For 12 crystals of space group P2/c that contain fluorine, the formation energy, lattice parameter b, lattice parameter a and maximum atomic spin moment below were calculated with PBE+U in VASP 6.6.1.

| crystal | formation energy (eV/atom) | b (Å) | a (Å) | max. spin moment of an atom (μB) |
|---|---|---|---|---|
| Rb2VCrF8 | -3.16 | 6.53 | 7.69 | 2.9 |
| K2VCrF8 | -3.16 | 6.30 | 7.61 | 2.9 |
| Cs2VMnF8 | -3.09 | 6.58 | 7.94 | 3.9 |
| Rb2VMnF8 | -3.09 | 6.29 | 7.83 | 3.9 |
| K2VMnF8 | -3.08 | 6.03 | 7.73 | 3.9 |
| Cs2VFeF8 | -3.04 | 6.70 | 7.92 | 4.4 |
| Rb2VFeF8 | -3.04 | 6.47 | 7.76 | 4.4 |
| Cs2V2OF10 | -2.99 | 5.81 | 6.91 | 0.0 |
| Rb2V2OF10 | -2.97 | 5.73 | 6.70 | 0.0 |
| K2V2OF10 | -2.96 | 5.39 | 6.85 | 0.0 |
| K2VNiF8 | -2.90 | 6.04 | 7.75 | 1.8 |
| CrAgF4 | -2.43 | 6.39 | 5.26 | 2.9 |

Cs2VMnF8 has the largest lattice parameter a in the table, 7.94 Å. CrAgF4 has the smallest lattice parameter a, 5.26 Å. Crystals with a larger maximum atomic spin moment mostly have a larger lattice parameter a. CrAgF4 breaks this tendency: its maximum atomic spin moment is larger than that of Cs2V2OF10 (2.9 μB against 0.0 μB), yet its lattice parameter a is smaller (5.26 Å against 6.91 Å). The 3 crystals that contain oxygen have a mean lattice parameter a of 6.82 Å, the others one of 7.50 Å. Across K2V2OF10 6.85 Å, Rb2V2OF10 6.70 Å, Cs2V2OF10 6.91 Å, where one element moves down its group, the lattice parameter a shows no steady trend.